# Table of defect formation energy, outward shift of the neighbours and maximum gap near the Fermi level for point defects in crystals that contain oxygen

This table covers 13 point defects in crystals that contain oxygen. It gives their defect formation energy, outward shift of the neighbours and maximum gap near the Fermi level, calculated with PBEsol. The program was Quantum ESPRESSO 7.5.

```
crystal    crystal structure                                                               defect  defect formation energy (eV)  mean outward shift of neighbours (Å)  max. gap near the Fermi level (eV)
MgZn2CdO4               P3m1                    Mg-on-Zn antisite (site 2 of 2), cell of 32 atoms                          -2.5                                  0.00                               0.524
CuCrO2                  C2/m                                  Cr-on-Cu antisite, cell of 32 atoms                           0.3                                  0.06                               0.606
Ca4SbPO                 I4mm                                          O vacancy, cell of 34 atoms                           6.6                                  0.05                               0.765
Ba2CuClO2               R-3m                                         Cl vacancy, cell of 23 atoms                           4.5                                  0.00                               1.124
CaTi2PbO6               P4mm                    Pb-on-Ti antisite (site 1 of 2), cell of 40 atoms                           8.4                                  0.13                               1.956
LiNbO3                   R3c                                         Nb vacancy, cell of 39 atoms                          17.5                                  0.31                               2.087
ZrHf2TiO8                 Pm                  O vacancy (next to 3 Hf and 1 Zr), cell of 23 atoms                           6.3                                  0.01                               2.242
CaMgO2                  R-3m                                          O vacancy, cell of 27 atoms                           6.8                                  0.03                               2.298
HfTiO4                 I-4m2                                  Hf-on-Ti antisite, cell of 30 atoms                          -1.4                                  0.09                               2.550
MgZnO2                  R-3m  O vacancy, −3% biaxial strain in the (0001) plane, cell of 27 atoms                           5.1                                 -0.08                               2.683
ZrHfTi2O8                 P2                    Hf-on-Ti antisite (site 1 of 2), cell of 24 atoms                          -0.8                                  0.08                               3.166
ZrHf3O8                P-4m2                                         Zr vacancy, cell of 47 atoms                          16.6                                  0.08                               3.700
ZrHfO4                Pmn2_1                                  Zr-on-Hf antisite, cell of 24 atoms                           0.4                                  0.01                               3.714
```

The Zr-on-Hf antisite in ZrHfO4 has the largest maximum gap near the Fermi level in the table, 3.714 eV. The Mg-on-Zn antisite in MgZn2CdO4 has the smallest maximum gap near the Fermi level, 0.524 eV. In this table the maximum gap near the Fermi level and the defect formation energy show no clear relation. The maximum gap near the Fermi level is almost equal for the Zr vacancy in ZrHf3O8 (3.700 eV) and the Zr-on-Hf antisite in ZrHfO4 (3.714 eV). The defect formation energy is not: 16.6 eV against 0.4 eV.